Calculated minimum direct gap, ionisation energy and electron affinity of films with (100) faces

Below are the minimum direct gap, ionisation energy and electron affinity of 11 films with (100) faces. The values are results of HSE06@PBE calculations carried out with GPAW. The geometries were taken from earlier relaxations with PBE.

| crystal | crystal structure | film | minimum direct gap (eV) | ionisation energy (eV) | electron affinity (eV) |
|---|---|---|---|---|---|
| MgF2(100) | – | 9 Å, F at the surface | 8.71 | 11.4 | 2.8 |
| Li2SO4(100) | P2_1/c | 8.1 Å | 7.54 | 8.5 | 1.0 |
| LiGeBO4(100) | I-4 | 4.6 Å | 5.61 | 8.3 | 2.7 |
| CaH2(100) | Pnma | 5.9 Å | 4.42 | 6.1 | 1.7 |
| LaNbSi2O8(100) | I-4m2 | 10.4 Å | 4.35 | 8.1 | 3.8 |
| TaSi2BiO8(100) | I-4m2 | 10.3 Å | 3.86 | 7.5 | 3.6 |
| MgSiN2(100) | Pna2_1 | 13.3 Å | 3.57 | 5.7 | 2.2 |
| CsNa2BO3(100) | Pmmn | 5.9 Å | 3.32 | 4.1 | 0.9 |
| InHO2(100) | Pmn2_1 | 11.7 Å | 3.02 | 7.7 | 4.7 |
| Al2GaAsN2(100) | P2_1 | 10.3 Å | 2.72 | 5.9 | 3.6 |
| AlGaS3(100) | C2/m | 22.7 Å | 2.44 | 6.8 | 4.3 |

The ionisation energy and the minimum direct gap tend to increase together: crystals with a higher ionisation energy mostly have a larger minimum direct gap. One exception is InHO2(100). Its ionisation energy is higher than that of CaH2(100) (7.7 eV against 6.1 eV), but its minimum direct gap, 3.02 eV, is smaller than that of CaH2(100), 4.42 eV. MgF2(100) has the highest ionisation energy (11.4 eV) and CsNa2BO3(100) the lowest (4.1 eV).